A look at the mean nearest-neighbour distance and density of crystals of space group P4/nmm that contain nitrogen

For this comparison I took 7 crystals of space group P4/nmm that contain nitrogen and calculated their mean nearest-neighbour distance and density with PBE, using SIESTA 5.4.2. No calculation lies behind the mean atomic mass. The formula fixes it.

<table>
<tr><th>crystal</th><th>mean nearest-neighbour distance (Å)</th><th>mean atomic mass (u)</th><th>density (g/cm³)</th></tr>
<tr><td>LaNiBN</td><td>1.904</td><td>55.6</td><td>7.047</td></tr>
<tr><td>NbCrN</td><td>2.074</td><td>53.0</td><td>7.798</td></tr>
<tr><td>ZrVN</td><td>2.118</td><td>52.1</td><td>6.670</td></tr>
<tr><td>VWN</td><td>2.124</td><td>82.9</td><td>12.156</td></tr>
<tr><td>TaVN</td><td>2.139</td><td>82.0</td><td>11.546</td></tr>
<tr><td>TaMoN</td><td>2.198</td><td>97.0</td><td>12.844</td></tr>
<tr><td>LuN</td><td>2.251</td><td>94.5</td><td>10.518</td></tr>
</table>

The largest mean nearest-neighbour distance in the table belongs to LuN, at 2.251 Å, and the smallest to LaNiBN, at 1.904 Å. The mean atomic mass and the mean nearest-neighbour distance largely move in step: the higher the one, the larger the other, as a rule. The rule does not hold for LaNiBN compared with ZrVN. Its mean atomic mass is higher (55.6 u versus 52.1 u), but its mean nearest-neighbour distance is smaller (1.904 Å versus 2.118 Å).